### Calculated formation energy and density of states near the Fermi level of crystals of space group P-6m2 that contain carbon

I used GPAW 26.7.0 with PBEsol to calculate the formation energy and density of states near the Fermi level of 11 crystals of space group P-6m2 that contain carbon, and the table lists the results.

```
crystal    formation energy (eV/atom)  DOS within 0.2 eV of the Fermi level (states/eV per atom)
Li6SeC                        −0.2176                                                      0.105
HfTiC2                        −0.7864                                                      0.128
ZrMoC2                        −0.4741                                                      0.203
TaWMo2C4                      −0.0699                                                      0.296
Ti4AlInC2                     −0.7539                                                      0.316
ScTaInC                       −0.6175                                                      0.343
Ti4ZnGeC2                     −0.7449                                                      0.476
K6CO                           0.3915                                                      0.527
ScZrInC                       −0.6939                                                      0.608
ScTiInC                       −0.6622                                                      0.615
RuMoCN                         0.1779                                                      0.684
```

K6CO has the highest formation energy in the table, at 0.3915 eV/atom, while HfTiC2 has the lowest, at −0.7864 eV/atom. No clear trend links the formation energies in the table to the densities of states near the Fermi level. Averaged over the 4 crystals that contain titanium, the formation energy is −0.7369 eV/atom. For the rest of the table, the mean is −0.2148 eV/atom.